We calculated the band gap and density of 12 crystals of space group P-3m1 that contain oxygen with r2SCAN. The calculations were run in the unnamed code, and the results are collected in the table below. The mean atomic mass listed here follows from the formula alone and is not an output of the calculations.

\begin{tabular}{lrrr}
\hline
crystal & mean atomic mass (u) & band gap (eV) & density (g/cm³) \\
\hline
AlH2O2 & 12 & 0.0 & 2.38 \\
Mg3H4O5 & 13 & 4.6 & 2.61 \\
Al3O2 & 23 & 0.0 & 2.93 \\
RbScS2O8 & 27 & 4.8 & 2.80 \\
Mg2ZnO3 & 27 & 3.9 & 4.75 \\
NiO2 & 30 & 1.5 & 5.21 \\
KScMo2O8 & 34 & 4.1 & 3.22 \\
Ga2O3 & 37 & 3.1 & 5.87 \\
In2O3 & 56 & 1.3 & 7.47 \\
La2O3 & 65 & 4.2 & 6.59 \\
Sn3O2 & 78 & 0.0 & 5.88 \\
Tl3O2 & 129 & 0.0 & 10.39 \\
\hline
\end{tabular}

Broadly, the mean atomic mass follows the density: a higher density mostly goes with a higher mean atomic mass. One exception is In2O3. Its density is higher than that of Sn3O2 (7.47 g/cm³ against 5.88 g/cm³), yet its mean atomic mass is lower (56 u against 78 u).

The lower density of Sn3O2 compared with In2O3, despite its heavier atoms, comes from the space each atom occupies: 21.9 Å³ for Sn3O2, against 12.3 Å³ for In2O3. Of the crystals listed, Tl3O2 has the highest density, at 10.39 g/cm³, and AlH2O2 has the lowest density, at 2.38 g/cm³.